# Computed degree of spin polarisation near the Fermi level and density of states near the Fermi level of crystals that contain iron

The table below lists degree of spin polarisation near the Fermi level and density of states near the Fermi level for 17 crystals that contain iron, all calculated with AM05 in VASP 6.6.1. The geometries were taken as relaxed with PBE, a different method from the one used for these results.

| crystal | degree of spin polarisation (%) | DOS within 0.2 eV of the Fermi level (states/eV per atom) |
|---|---|---|
| Mn3Fe3Sn2 (P-6m2) | 2.5 | 0.964 |
| FeReAs (P-62m) | 18.6 | 0.745 |
| Fe4P (P-43m) | 25.3 | 0.991 |
| Fe5W3 (Im-3m) | 35.2 | 1.089 |
| Fe4N (P-43m) | 42.8 | 1.300 |
| ScFeGe (P-62m) | 52.8 | 1.075 |
| Fe4C (P-43m) | 62.6 | 1.008 |
| Mn2FeSnO6 (R3) | 65.0 | 0.750 |
| KFe2As2 (I4/mmm) | 66.8 | 0.890 |
| Fe2Co2NiPt (P4/mmm) | 68.2 | 1.001 |
| Fe5Rh4Ir (P4/m) | 73.2 | 1.029 |
| Fe4Ni2Pt (R-3m) | 74.8 | 1.188 |
| Fe4CoNi2 (R-3m) | 74.9 | 1.239 |
| Fe4C (Pm-3m) | 75.2 | 1.027 |
| Fe5CuRh4 (P4/m) | 76.5 | 0.989 |
| ScTaFe3Pt3 (P-4m2) | 86.1 | 0.665 |
| Cr2FeAuO4 (C2/m) | 96.8 | 0.479 |

Knowing the density of states near the Fermi level of a crystal here tells you little about its degree of spin polarisation near the Fermi level. Cr2FeAuO4 comes out on top for degree of spin polarisation near the Fermi level with 96.8 %, while Mn3Fe3Sn2 sits at the bottom with 2.5 %. Look at Fe4P and Fe5CuRh4: with density of states near the Fermi level at 0.991 states/eV per atom and 0.989 states/eV per atom they are close, yet the degree of spin polarisation near the Fermi level is 25.3 % for one and 76.5 % for the other.